The table below lists the formation energy and transverse speed of sound of 13 crystals of the Cu3Au type, calculated with SevenNet-l3i5 in SevenNet 0.13.0.

```
crystal  formation energy (eV/atom)  transverse speed of sound (km/s)
Pd3Ru                         0.218                              2.23
Mn3Pd                         0.139                              2.62
Pd3Rh                         0.085                              2.28
CoPd3                         0.041                              2.51
Au3Pt                         0.040                              1.24
NiIr3                         0.022                              2.39
Sc3Tl                        -0.220                              1.79
ZrCo3                        -0.222                              2.25
TiZn3                        -0.225                              2.33
CaSn3                        -0.373                              1.14
Pt3Sn                        -0.395                              1.56
ZrAl3                        -0.498                              2.56
ScPd3                        -0.861                              2.32
```

In this table, the formation energy and the transverse speed of sound showed no clear relation to each other. Pd3Ru came out with the highest formation energy, 0.218 eV/atom, while ScPd3 had the lowest formation energy, -0.861 eV/atom.